### Computed density and volume per atom for crystals that contain oxygen

The table lists 10 crystals that contain oxygen with their density and volume per atom. All values were calculated with MACE-MPA-0+D3(BJ) in MACE 0.3.16.

```
crystal                    density (g/cm³)  volume per atom (Å³)
TaAlO4 (I4_1md)                       7.20                  10.5
BaHfAl2O6 (Imm2)                      6.99                  11.1
KYTaBiO6 (P4mm)                       6.70                  15.2
Ba2LaSbO6 (C2/m)                      6.44                  16.3
BaMnO3 (P6_3mc)                       5.60                  14.2
CaSnO3 (cubic perovskite)             5.19                  13.2
MgSnO2 (Imma)                         4.49                  16.2
Li2LaAlO4 (C2/m)                      4.10                  12.3
HfSi3O8 (R3m)                         2.72                  19.9
SiO2 (C2)                             1.93                  17.2
```

At the top of the range in density is TaAlO4, with 7.20 g/cm³. At the bottom is SiO2, with 1.93 g/cm³. The volume per atom and the density tend to move in opposite directions. A larger volume per atom usually comes with a lower density.

Ba2LaSbO6 and Li2LaAlO4 break the tendency. With 16.3 Å³, Ba2LaSbO6 has a larger volume per atom than Li2LaAlO4, which has 12.3 Å³. Yet the density of Ba2LaSbO6, 6.44 g/cm³, is higher than that of Li2LaAlO4, 4.10 g/cm³. The volume per atom is larger for Ba2LaSbO6 than for Li2LaAlO4. Still, Ba2LaSbO6 is the denser of the two. The reason is the mean atomic mass, which is 63 u for Ba2LaSbO6 and 30 u for Li2LaAlO4. Likewise, KYTaBiO6 and CaSnO3 run against the tendency. For KYTaBiO6, the volume per atom is 15.2 Å³ and the density is 6.70 g/cm³. For CaSnO3, the values are 13.2 Å³ and 5.19 g/cm³. So KYTaBiO6 has the larger volume per atom but the higher density. The higher density of KYTaBiO6 comes from its heavier atoms. Their mean mass is 61 u, against 41 u for CaSnO3. This outweighs the larger volume per atom of KYTaBiO6. The 3 crystals that contain barium have a mean density of 6.34 g/cm³. The others have a mean of 4.62 g/cm³.